Listed below are 10 crystals that contain scandium together with their maximum zone-centre phonon frequency without LO shift, elastic constant C44 and Debye temperature, each obtained from a SevenNet-l3i5 calculation in SevenNet 0.13.0.

```json
[
  {"crystal": "Sc2GeTe2Se2", "structure": "R-3m", "max. phonon at Γ, no LO shift (cm⁻¹)": 298, "C44 (GPa)": 3.1, "elastic Debye temperature (K)": 132},
  {"crystal": "Sc3Tl", "structure": "Cu3Au type", "max. phonon at Γ, no LO shift (cm⁻¹)": 200, "C44 (GPa)": 29.8, "elastic Debye temperature (K)": 211},
  {"crystal": "ScRu", "structure": "CsCl type", "max. phonon at Γ, no LO shift (cm⁻¹)": 174, "C44 (GPa)": 31.4, "elastic Debye temperature (K)": 314},
  {"crystal": "ScInCu2O4", "structure": "P-3m1", "max. phonon at Γ, no LO shift (cm⁻¹)": 715, "C44 (GPa)": 19.6, "elastic Debye temperature (K)": 373},
  {"crystal": "Sc6AsN5", "structure": "P31m", "max. phonon at Γ, no LO shift (cm⁻¹)": 562, "C44 (GPa)": 44.1, "elastic Debye temperature (K)": 376},
  {"crystal": "ScTaS2", "structure": "P-3m1", "max. phonon at Γ, no LO shift (cm⁻¹)": 314, "C44 (GPa)": 91.0, "elastic Debye temperature (K)": 403},
  {"crystal": "MgSc3O", "structure": "Pm-3m", "max. phonon at Γ, no LO shift (cm⁻¹)": 303, "C44 (GPa)": 44.4, "elastic Debye temperature (K)": 433},
  {"crystal": "ScGaCu2O4", "structure": "P-3m1", "max. phonon at Γ, no LO shift (cm⁻¹)": 730, "C44 (GPa)": 24.9, "elastic Debye temperature (K)": 438},
  {"crystal": "ScZnInO4", "structure": "R3m", "max. phonon at Γ, no LO shift (cm⁻¹)": 586, "C44 (GPa)": 49.5, "elastic Debye temperature (K)": 440},
  {"crystal": "Sc5AlN6", "structure": "P31m", "max. phonon at Γ, no LO shift (cm⁻¹)": 629, "C44 (GPa)": 117.6, "elastic Debye temperature (K)": 569}
]
```

Crystals with a higher Debye temperature tend, on the whole, to have a higher maximum zone-centre phonon frequency without LO shift as well. An exception is MgSc3O compared with ScInCu2O4: although the Debye temperature of MgSc3O is higher (433 K against 373 K), its maximum zone-centre phonon frequency without LO shift is lower (303 cm⁻¹ against 715 cm⁻¹). A mean maximum zone-centre phonon frequency without LO shift of 584 cm⁻¹ is found for the 4 crystals that contain oxygen, and one of 363 cm⁻¹ for those that do not. At 730 cm⁻¹, the maximum zone-centre phonon frequency without LO shift of ScGaCu2O4 exceeds that of every other entry, and at 174 cm⁻¹, the maximum zone-centre phonon frequency without LO shift of ScRu is below all the rest.